**The elastic constant C44, transverse speed of sound, elastic constant C12 and lattice parameter a of crystals with the half-Heusler structure from calculation**

The following table gives 18 crystals with the half-Heusler structure together with their elastic constant C44, transverse speed of sound, elastic constant C12 and lattice parameter a, as obtained from SevenNet-0 calculations run in SevenNet 0.13.0.

```
crystal  C44 (GPa)  transverse speed of sound (km/s)  C12 (GPa)  a (Å)
ErHgSn         5.9                             0.688       59.5  6.882
YRuBi         22.0                             1.687       62.1  6.633
LiMgBi         8.8                             1.068       30.0  6.609
AlInAu         8.4                             1.033       69.4  6.391
ZrNiSn        24.8                             1.985       89.7  6.161
AlInCu        14.2                             1.599       61.7  6.100
TiNiSb        39.7                             2.468      101.8  5.953
TiNiSn        28.4                             2.216       91.5  5.947
AlCuAg        15.4                             1.369       90.1  5.940
TiRhAs        25.3                             1.905      128.5  5.919
TiFeSb        43.7                             2.596       92.3  5.911
NiGeAs        11.6                             1.520       97.0  5.815
HfCoSi        47.8                             2.488      118.4  5.775
ZrCoP         31.1                             2.595      119.7  5.729
MnNiAs        31.4                             1.965       73.2  5.579
CoMoSi        16.1                             1.851      153.6  5.528
CoSiGe        18.1                             1.659      127.1  5.496
VNiSi         44.4                             2.651      149.0  5.463
```

At one end of the range is VNiSi, whose transverse speed of sound is highest in the table at 2.651 km/s, and at the other end is ErHgSn, whose transverse speed of sound is lowest, at 0.688 km/s. A higher elastic constant C44 and a higher transverse speed of sound tend to go together in these crystals, even if not every crystal fits the pattern. One exception is worth pointing out: TiNiSb has a higher elastic constant C44 than ZrCoP (39.7 GPa against 31.1 GPa), but its transverse speed of sound is lower, 2.468 km/s compared with 2.595 km/s. The mean transverse speed of sound is 1.334 km/s for the 3 crystals that contain aluminium and 1.956 km/s for all other crystals in the table.